### Summary of minimum direct gaps in crystals of three elements

Using the unnamed code with HSE06+D4, we computed minimum direct gaps for 11 crystals of three elements. The values follow. The geometries come from an earlier PBE relaxation. Only the mean atomic mass is not a calculated quantity, as it is set by the formula.

```
crystal  structure  mean atomic mass (u)  minimum direct gap (eV)
ZnSiO3         R-3                 28.29                    5.706
ZnSiO3        Ibam                 28.29                    5.421
MgZnO2        P3m1                 30.42                    3.078
SrCaO2        R-3m                 39.92                    5.209
Al2AsP          Cm                 39.96                    2.444
Al3As2P       Imm2                 43.63                    2.289
Cd2SiO4       Pbam                 45.27                    2.403
GaIn2N3         Cm                 56.90                    1.058
MgZnSe2       P3m1                 61.91                    2.623
Ga3As2P       Imm2                 65.00                    1.479
ZnHg4S5        R3m                102.80                    0.639
```

Crystals whose mean atomic mass is higher tend to have a smaller minimum direct gap. Compared with Al3As2P, MgZnSe2 has a higher mean atomic mass (61.91 u, 43.63 u) and still a larger minimum direct gap (2.623 eV, 2.289 eV). The largest minimum direct gap belongs to ZnSiO3 (R-3) (5.706 eV), the smallest to ZnHg4S5 (0.639 eV).